This brief covers 6 crystals that contain germanium. The Fermi velocity and density of states at the Fermi level in the table come from my PBE calculations in VASP. Before these calculations, all structures were relaxed with PBEsol. Unlike the other columns, the mean atomic mass follows from the formula alone.

```
crystal         mean Fermi velocity (×10⁵ m/s)  mean atomic mass (u)  DOS at the Fermi level (states/eV per atom)
TiGe (P4/nmm)                            4.459                 60.25                                          0.6
TiPdGe2 (Pmm2)                           3.653                 74.89                                          0.6
Si2GeC (R3m)                             8.199                 35.20                                          0.2
PdPtGe2 (P4mm)                           9.484                111.69                                          0.2
NiPdGe2 (P4mm)                           6.583                 77.59                                          0.3
CoPdGe2 (Pmm2)                           2.874                 77.65                                          0.6
```

PdPtGe2 has the highest Fermi velocity here (9.484 ×10⁵ m/s), while CoPdGe2 has the lowest (2.874 ×10⁵ m/s). On the whole, a higher density of states at the Fermi level mostly comes with a lower Fermi velocity here.